**Computed maximum atomic spin moment and maximum gap near the Fermi level of point defects in crystals that contain aluminium**

What follows is a table of 10 point defects in crystals that contain aluminium with their maximum atomic spin moment and maximum gap near the Fermi level. None of the values is measured. All were calculated at the PBEsol level using GPAW. The geometry of each crystal comes from an earlier relaxation with PBE.

```
crystal   crystal structure                                      defect  max. spin moment of an atom (μB)  max. gap near the Fermi level (eV)
AlGa4P5                  Cm            P interstitial, cell of 31 atoms                              0.11                               0.673
GaAlN2                 P3m1                  Pb-doped, cell of 36 atoms                              0.13                               1.454
MgAlGaO4               Imma                  Sb-doped, cell of 28 atoms                              0.24                               1.324
Al2GaP3                  Cm  Ga vacancy (site 2 of 2), cell of 23 atoms                              0.19                               1.381
Al2O3                  R-3c                  Sn-doped, cell of 40 atoms                              0.26                               3.433
Al3GaO6                  R3                  Ge-doped, cell of 40 atoms                              0.25                               2.981
AlGa5P6                P3m1  Ga vacancy (site 1 of 5), cell of 47 atoms                              0.18                               0.869
Al5GaN6                P31m                  Pb-doped, cell of 36 atoms                              0.13                               1.833
YAl3O6                 C2/m  Al vacancy (6-fold site), cell of 29 atoms                              0.25                               4.480
AlInO3                  R32                In vacancy, cell of 39 atoms                              0.28                               2.047
```

On the whole, crystals with a larger maximum gap near the Fermi level also have a larger maximum atomic spin moment, though the pattern is not without exceptions. The tendency does not always hold. For Pb-doped Al5GaN6 the maximum gap near the Fermi level is 1.833 eV, for Sb-doped MgAlGaO4 it is 1.324 eV. The maximum atomic spin moment of Pb-doped Al5GaN6 is 0.13 μB, which is smaller than the 0.24 μB of Sb-doped MgAlGaO4. Another case runs against the tendency. The Al vacancy in YAl3O6 has a larger maximum gap near the Fermi level than the In vacancy in AlInO3, 4.480 eV compared with 2.047 eV, but its maximum atomic spin moment of 0.25 μB is smaller than the 0.28 μB found for the In vacancy in AlInO3. No crystal in the table exceeds the Al vacancy in YAl3O6 in maximum gap near the Fermi level, which reaches 4.480 eV there, and none falls below the P interstitial in AlGa4P5, at 0.673 eV. Averaged over the 7 crystals that contain gallium, the maximum gap near the Fermi level comes to 1.502 eV. For the remaining crystals the mean is 3.320 eV.